Results on surface energy, mean nearest-neighbour distance and ionisation energy for films that contain selenium

The table below lists the surface energy, mean nearest-neighbour distance and ionisation energy of 11 films that contain selenium, as calculated with PBE in VASP.

```
crystal            crystal structure    film  surface energy (J/m²)  mean nearest-neighbour distance (Å)  ionisation energy (eV)
BaSeS(010)                        Cc   9.8 Å                    0.5                               2.5508                     4.4
Zn5Se4S(11-20)                   R3m   6.0 Å                    0.3                               2.3946                     5.8
Zn3Cd2SeS4(11-20)                R3m   8.0 Å                    0.3                               2.3780                     6.1
CsRbLu2Se4(010)                 C2/m   4.2 Å                    0.3                               2.9257                     4.9
Cd5TeSe4(100)                  I-4m2   6.7 Å                    0.3                               2.6605                     5.4
TlSe(101)                     I4/mcm   8.1 Å                    0.3                               2.7728                     5.0
Bi3SbTe5Se(010)                   Cm   8.6 Å                    0.3                               2.8340                     5.0
Zn5Te3Se2(11-20)                 R3m   4.3 Å                    0.2                               2.5011                     5.6
ZnCd3Te2Se2(010)                  Cm   4.4 Å                    0.2                               2.5695                     5.6
GeSn2Te2Se(11-20)               P3m1   4.3 Å                    0.2                               2.7911                     4.7
Pb5Se4S(010)                    Immm  12.4 Å                    0.1                               2.8694                     4.5
```

The ionisation energy ranges from 4.4 eV for BaSeS(010) to 6.1 eV for Zn3Cd2SeS4(11-20). Crystals with a higher ionisation energy tend to have a smaller mean nearest-neighbour distance, although the relation is not strict. The comparison of Bi3SbTe5Se(010) with BaSeS(010) runs against this tendency. Although the ionisation energy of Bi3SbTe5Se(010) is higher, at 5.0 eV compared with 4.4 eV, its mean nearest-neighbour distance of 2.8340 Å is larger than the 2.5508 Å of BaSeS(010). For the 4 entries that contain zinc, the mean ionisation energy amounts to 5.8 eV, as against 4.8 eV for the remainder.